## Table of mean nearest-neighbour distance and band gap, crystals that contain oxygen

This table covers 15 crystals that contain oxygen. The columns give mean nearest-neighbour distance and band gap, calculated with AM05 in SIESTA. No calculation is needed for the mean atomic mass. The formula gives it. With AM05, calculated band gaps are usually too small compared with measurement.

| crystal | mean nearest-neighbour distance (Å) | band gap (eV) | mean atomic mass (u) |
|---|---|---|---|
| CsPH2O4 (P2_1/m) | 1.478 | 5.42 | 28.7 |
| TiO2 (P6_222) | 1.809 | 3.39 | 26.6 |
| CuScO2 (P6_3/mmc) | 1.900 | 2.45 | 35.1 |
| KLi2CuO2 (I4mm) | 2.011 | 2.38 | 24.8 |
| CsLi2CuO2 (I4/mmm) | 2.139 | 2.28 | 40.4 |
| Ti2N2O (Cmc2_1) | 1.845 | 2.11 | 27.9 |
| V2O5 (P-1) | 1.671 | 1.91 | 26.0 |
| BaTi2PbO6 (P4/mmm) | 2.136 | 1.84 | 53.6 |
| HfWO5 (C2/m) | 1.887 | 1.75 | 63.2 |
| GeSnO3 (Amm2) | 1.995 | 0.87 | 47.9 |
| WO3 (P4/nmm) | 1.829 | 0.38 | 58.0 |
| MgCd4O5 (Cm) | 2.119 | 0.21 | 55.4 |
| In2O3 (P3_121) | 2.160 | 0.16 | 55.5 |
| Al2SnPbO6 (P4/mmm) | 2.007 | 0.00 | 47.6 |
| NbSO (Cmmm) | 2.174 | 0.00 | 47.0 |

Sorted by mean atomic mass, the crystals show a mostly falling band gap. A crystal with a higher mean atomic mass usually has a smaller band gap. HfWO5 does not follow this. Its mean atomic mass is higher than that of Al2SnPbO6, 63.2 u against 47.6 u. Yet its band gap is larger: 1.75 eV against 0.00 eV. CuScO2 and V2O5 likewise do not follow the tendency. For CuScO2, the mean atomic mass is 35.1 u. For V2O5, it is 26.0 u. The band gap is 2.45 eV for CuScO2 and 1.91 eV for V2O5. So CuScO2 has the higher mean atomic mass, but its band gap is larger.